Calculated formation energy and transverse speed of sound for crystals of three elements

MACE calculations at the MACE-MPA-0 level gave the formation energy and transverse speed of sound of the 12 crystals of three elements listed here. Mean atomic mass comes from the formula, not from the calculations.

```
crystal	formation energy (eV/atom)	mean atomic mass (u)	transverse speed of sound (km/s)
AlAg6Sn (Pmm2)	-0.0306	99	1.51
NiPd2Sn4 (Cm)	-0.3843	107	1.92
ScTaFe (Fmmm)	-0.0688	94	1.95
VIrSi2 (Pmc2_1)	-0.3729	75	1.98
MnZnPd4 (P2_1/m)	-0.3601	91	2.14
TiCo4Ge (P-6m2)	-0.1727	59	2.43
AlPS4 (I-4)	-0.5550	31	2.69
MgHf2O5 (Cmcm)	-3.4846	58	2.99
FeCoNi2 (Pmma)	-0.0557	58	3.29
TaSi3C4 (P-43m)	0.0254	39	3.77
TaNb7N8 (Fmm2)	-1.0871	59	4.43
Ti2NbN3 (Cmcm)	-1.5060	38	4.52
```

The transverse speed of sound ranges from 1.51 km/s for AlAg6Sn to 4.52 km/s for Ti2NbN3. The mean atomic mass tends to be lower where the transverse speed of sound is higher. One exception: TaNb7N8 has a higher transverse speed of sound than AlPS4 (4.43 km/s against 2.69 km/s), while its mean atomic mass is higher (59 u against 31 u).